## Table of Fermi velocity and density of states near the Fermi level for crystals of three elements

The Fermi velocity and density of states near the Fermi level of 10 crystals of three elements are given in the table. All of them were obtained from calculations with PW91 in VASP. Before these calculations, the structures were relaxed with PBE, which is a different method from the one used for the values here.

```
crystal  structure  mean Fermi velocity (×10⁵ m/s)  DOS within 0.2 eV of the Fermi level (states/eV per atom)
NbSiC2         R3m                            3.31                                                       0.47
Fe2SbP       P-6m2                            2.97                                                       0.94
TaNbC2        R-3m                            7.28                                                       0.34
TaMnP2       P-3m1                            3.20                                                       0.55
CdCu2Sn      P-6m2                            9.53                                                       0.47
VMnP2        P-3m1                            2.44                                                       0.77
TaNbC2       P-6m2                            4.39                                                       0.40
RbTl2Bi    Heusler                            5.66                                                       0.18
Fe2AsP       P-6m2                            2.67                                                       1.03
Fe2BiP       P-6m2                            1.93                                                       1.24
```

There is a tendency for a higher density of states near the Fermi level to go with a lower Fermi velocity. It is a tendency, not a strict rule. Compare CdCu2Sn with RbTl2Bi: the density of states near the Fermi level is 0.47 states/eV per atom for CdCu2Sn and 0.18 states/eV per atom for RbTl2Bi, so CdCu2Sn has the higher density of states near the Fermi level. Even so, its Fermi velocity of 9.53 ×10⁵ m/s is higher than the 5.66 ×10⁵ m/s of RbTl2Bi.